# Minimum direct gap, mean nearest-neighbour distance and surface energy across films that contain gallium

Calculations with PBE in the unnamed code supplied the minimum direct gap, mean nearest-neighbour distance and surface energy for the 19 films that contain gallium listed here.

```
crystal             crystal structure    film  minimum direct gap (eV)  mean nearest-neighbour distance (Å)  surface energy (J/m²)
Al2Ga3Sb5(11-20)                  R3m   8.8 Å                    1.018                                 2.68                  0.474
GaInBAs3(11-20)                  P3m1   3.9 Å                    1.562                                 2.25                  0.196
Al2Ga2SbAs3(11-20)                R3m   4.1 Å                    1.700                                 2.45                  0.444
GaInSbP(11-20)                    R3m   4.3 Å                    1.578                                 2.48                  0.223
GaIn4Bi5(100)                   I-4m2   4.8 Å                    0.527                                 2.88                  0.216
GaInAsN(11-20)                    R3m   5.6 Å                    0.526                                 2.17                  0.141
Ga2S3(11-20)                     R-3c  12.4 Å                    1.241                                 2.29                  0.076
Al3GaInAs5(11-20)                 R3m   8.2 Å                    1.391                                 2.48                  0.575
Ga2AsN(11-20)                     R3m   5.4 Å                    0.658                                 2.06                  0.388
AlGaCu2O4(11-20)                P-3m1   5.9 Å                    0.970                                 1.84                  0.936
AlGaIn2Sb4(010)                    Cm   4.5 Å                    1.359                                 2.70                  0.331
AlGa2As2P(11-20)                 P3m1  10.0 Å                    1.254                                 2.41                  0.652
GaAlP2(11-20)                    P3m1   5.8 Å                    1.454                                 2.35                  0.791
AlGaPN(11-20)                     R3m   7.0 Å                    0.734                                 1.94                  0.350
AlGa4P5(100)                     Imm2   5.8 Å                    0.804                                 2.36                  0.840
GaAs(10-10)                  wurtzite  17.5 Å                    0.592                                 2.46                  0.481
AlGa5N6(10-10)                   P31m   4.8 Å                    1.298                                 1.88                  1.742
GaAlSb2(11-20)                    R3m  13.2 Å                    0.759                                 2.68                  0.502
Al4GaP5(100)                     Imm2   3.9 Å                    2.279                                 2.30                  0.687
```

Among these crystals, Al4GaP5(100) has the largest minimum direct gap, at 2.279 eV, and GaInAsN(11-20) the smallest, at 0.526 eV. In this table, the surface energy and the minimum direct gap show no clear relation to each other. Those 4 crystals that contain nitrogen average 0.804 eV in minimum direct gap, while the remaining ones average 1.233 eV.